### Calculated change in volume per atom and distance to the site's neighbours of point defects in crystals that contain vanadium

For 8 point defects in crystals that contain vanadium, the change in volume per atom and distance to the site's neighbours were calculated with SevenNet-l3i5 using SevenNet. The results are given in the table.

```json
[
  {"crystal": "Ta4VC5", "crystal structure": "R-3m", "defect": "20% P", "change in volume (%)": 8.37, "mean distance to neighbours (Å)": 2.592},
  {"crystal": "NbVO5", "crystal structure": "Cc", "defect": "Cl-doped, cell of 28 atoms", "change in volume (%)": 3.97, "mean distance to neighbours (Å)": 2.421},
  {"crystal": "TaVN2", "crystal structure": "P-6", "defect": "16.7% Sb", "change in volume (%)": 2.36, "mean distance to neighbours (Å)": 2.331},
  {"crystal": "YVO4", "crystal structure": "I4_1/amd", "defect": "Sn-doped, cell of 36 atoms", "change in volume (%)": 2.28, "mean distance to neighbours (Å)": 1.951},
  {"crystal": "V2AlC", "crystal structure": "P6_3/mmc", "defect": "Pb-doped, cell of 32 atoms", "change in volume (%)": 2.22, "mean distance to neighbours (Å)": 2.887},
  {"crystal": "V2AuPdS4", "crystal structure": "P-3m1", "defect": "Ta-doped, cell of 32 atoms", "change in volume (%)": 1.87, "mean distance to neighbours (Å)": 2.434},
  {"crystal": "Mg2V2O7", "crystal structure": "C2/m", "defect": "F-doped, cell of 33 atoms", "change in volume (%)": 0.98, "mean distance to neighbours (Å)": 2.025},
  {"crystal": "Ta3Nb2VAs3P3", "crystal structure": "C2", "defect": "11.1% Ge", "change in volume (%)": 0.01, "mean distance to neighbours (Å)": 2.608}
]
```

The data give no indication of a systematic dependence of the change in volume per atom on the distance to the site's neighbours. With 8.37 %, the change in volume per atom of Ta4VC5 with 20% P is the largest in the set. With 0.01 %, that of Ta3Nb2VAs3P3 with 11.1% Ge is the smallest.